## Results table: maximum zone-centre phonon frequencies without LO shift of crystals that contain tantalum

Calculated with SevenNet-0 in SevenNet, the maximum zone-centre phonon frequencies without LO shift of 12 crystals that contain tantalum are collected in the table below. The mean atomic mass is not a calculated result. It follows directly from the formula.

| crystal | structure | max. phonon at Γ, no LO shift (cm⁻¹) | mean atomic mass (u) |
|---|---|---|---|
| Ta2NbVO8 | Cmm2 | 716.51 | 52.8 |
| NaLiTa2O6 | Pmm2 | 846.27 | 48.8 |
| TaCu2Rh | P4/mmm | 239.89 | 102.7 |
| YTaN2F2 | P-4m2 | 603.62 | 56.0 |
| Zr2TaWSi4 | Pm | 393.72 | 82.4 |
| ScTaO4 | Cmc2_1 | 925.01 | 48.3 |
| TaAlO4 | P-4m2 | 732.48 | 45.3 |
| Sr2TaSbO6 | P4/mmm | 612.68 | 57.4 |
| Sr3Hf2TaO9 | P-3m1 | 712.22 | 63.0 |
| Ta2Cu3Ag | P3m1 | 209.58 | 110.1 |
| TaNb4Ru5 | C2/m | 151.79 | 105.8 |
| TaWMo2N2 | P2_1/m | 591.67 | 97.5 |

- The highest maximum zone-centre phonon frequency without LO shift in the table belongs to ScTaO4 (925.01 cm⁻¹), the lowest to TaNb4Ru5 (151.79 cm⁻¹).
- Where maximum zone-centre phonon frequency without LO shift is higher, mean atomic mass is usually lower.
- Against the tendency, Sr3Hf2TaO9 shows a higher maximum zone-centre phonon frequency without LO shift than YTaN2F2 (712.22 cm⁻¹ vs. 603.62 cm⁻¹), while its mean atomic mass is higher (63.0 u vs. 56.0 u).
- Mean maximum zone-centre phonon frequency without LO shift: 757.53 cm⁻¹ for the 6 crystals that contain oxygen, 365.05 cm⁻¹ for all others.

Not all of these crystals are known to be makeable. Calculations of this kind do not settle the question, and some exist only on paper.